Crystals that contain yttrium and their formation energy, volume per atom and net spin moment per atom

Below you'll find 8 crystals that contain yttrium with their formation energy, volume per atom and net spin moment per atom. These are calculated values. The method was PBE, run in VASP 6.6.1. Unlike the other columns, the mean atomic mass is fixed by the formula.

| crystal | formation energy (eV/atom) | volume per atom (Å³) | net moment per atom (μB) | mean atomic mass (u) |
|---|---|---|---|---|
| Y2Co17C (C2/m) | -0.07 | 12.3 | 1.17 | 59.58 |
| Y2Mn12P7 (P-6) | -0.71 | 12.8 | 0.76 | 50.19 |
| YMnAs2 (P4/nmm) | -0.82 | 18.6 | 0.47 | 73.42 |
| Y4ZrNi25 (Cmmm) | -0.32 | 13.4 | 0.25 | 63.81 |
| Y4Fe9Si5 (R3m) | -0.49 | 14.7 | 0.21 | 55.48 |
| Y2CoSb2 (P6_3/mmc) | -0.82 | 24.3 | 0.19 | 96.05 |
| YCr4As2 (Pnnm) | -0.33 | 14.9 | 0.00 | 63.82 |
| YNi5Sb (Pnma) | -0.37 | 14.3 | 0.00 | 72.02 |

Crystals with a larger volume per atom mostly have a lower formation energy. It is a tendency, not a strict rule. YCr4As2 and Y2Mn12P7 go against this. YCr4As2 has the larger volume per atom, 14.9 Å³ against 12.8 Å³. Yet its formation energy is higher, -0.33 eV/atom against -0.71 eV/atom.